## Films that contain tantalum: computed work function and surface energy

The following work function and surface energy of 11 films that contain tantalum were calculated with GPAW 26.7.0 at the PBEsol level.

```
crystal         crystal structure    film  work function (eV)  surface energy (J/m²)
TaNb2C3(10-10)              P-3m1   5.4 Å               4.071                  3.542
TaWN2(11-20)                P-6m2   4.3 Å               4.151                  2.833
TaSi2(0001)                P6_222   4.4 Å               4.414                  2.414
TaP(11-20)                WC type  13.1 Å               4.227                  2.870
TaMo(110)               CsCl type  13.6 Å               4.700                  2.961
TaC(110)              zinc blende   5.1 Å               4.093                  2.380
TaNbRu2(100)                 P2/m   4.5 Å               4.521                  2.492
Ta3Si5Ge(001)                  C2   6.6 Å               4.304                  2.600
TaW2Mo2(100)                 C2/m  12.9 Å               4.418                  3.766
TaNbN2(10-10)               P-3m1   5.0 Å               4.446                  2.355
TaVH(010)                      Cm   4.8 Å               3.686                  2.851
```

The surface energy ranges from 2.355 J/m² for TaNbN2(10-10) to 3.766 J/m² for TaW2Mo2(100). The surface energy and the work function show no clear relation in this table.